Minimum direct gaps of crystals that contain zinc

Below are minimum direct gaps of 9 crystals that contain zinc. The values come from HSE06@PBE calculations run in GPAW 26.7.0. The crystal structures used here had been relaxed with PBEsol. The mean atomic mass column comes from the chemical formula, not from the calculations.

```
crystal             mean atomic mass (u)  minimum direct gap (eV)
ZnCd2Se3 (Imm2)                    87.85                     1.61
Zn2SiGeN4 (P2_1)                   35.94                     4.18
Mg4ZnO5 (C2/m)                     24.26                     5.69
Mg5ZnO6 (Cm)                       23.57                     4.65
ZnSe (P4_2/mnm)                    72.18                     2.48
CaZnO2 (C2/m)                      34.36                     4.64
MgZn7Se8 (Pm)                      69.61                     2.49
ZnCd5S6 (R3)                       68.32                     2.25
Na2ZnSnO4 (C222_1)                 36.76                     3.41
```

A larger minimum direct gap generally goes with a lower mean atomic mass, though not in every case. Compare Mg4ZnO5 and Mg5ZnO6: minimum direct gap is 5.69 eV and 4.65 eV, mean atomic mass is 24.26 u and 23.57 u. So Mg4ZnO5 has the larger minimum direct gap but the higher mean atomic mass.